Minimum direct gaps of crystals with the rock-salt structure

Using HSE06 in the unnamed plane-wave code, the minimum direct gaps were calculated for 7 crystals with the rock-salt structure, and the results are tabulated below. All structures were relaxed with r2SCAN before these calculations. The mean atomic mass is fixed by the formula and does not depend on the calculations.

\begin{tabular}{lrr}
\hline
crystal & mean atomic mass (u) & minimum direct gap (eV) \\
\hline
InN & 64.4 & 1.83 \\
BaO & 76.7 & 3.32 \\
ZnS & 48.7 & 3.45 \\
ZnO & 40.7 & 3.96 \\
SrO & 51.8 & 4.89 \\
CaO & 28.0 & 5.73 \\
BeO & 12.5 & 10.63 \\
\hline
\end{tabular}

The minimum direct gap of BeO is the largest in the table, at 10.63 eV, and that of InN the smallest, at 1.83 eV. Where the minimum direct gap is larger, the mean atomic mass is mostly lower. BaO and InN run against this: BaO has the larger minimum direct gap (3.32 eV against 1.83 eV), yet its mean atomic mass is higher, 76.7 u against 64.4 u.